Table of lattice parameter c and lattice parameter b for crystals of space group Aem2 that contain selenium

This table holds calculated values of the lattice parameter c and lattice parameter b for 7 crystals of space group Aem2 that contain selenium. The calculations were done in GPAW 26.7.0 at the PBEsol level.

| crystal | c (Å) | b (Å) |
|---|---|---|
| CdAg2SnSe4 | 12.0256 | 8.60 |
| CdAg2GeSe4 | 11.5787 | 8.44 |
| CdCu2SnTeSe3 | 11.6204 | 8.34 |
| ZnIn2Se4 | 11.4531 | 8.03 |
| GaInHgSe4 | 11.5016 | 7.99 |
| ZnCu2GeSe4 | 11.0910 | 7.88 |
| ZnGa2Se4 | 10.9045 | 7.79 |

The largest lattice parameter c in the table belongs to CdAg2SnSe4 (12.0256 Å). The smallest lattice parameter c belongs to ZnGa2Se4 (10.9045 Å). There is a general tendency for the lattice parameter b to be larger in crystals whose lattice parameter c is larger. Not every pair follows this. Although CdCu2SnTeSe3 has a larger lattice parameter c than CdAg2GeSe4 (11.6204 Å against 11.5787 Å), its lattice parameter b is smaller (8.34 Å against 8.44 Å). Averaged over the 3 crystals that contain zinc, the lattice parameter c is 11.1495 Å, compared with 11.6816 Å for the remaining crystals.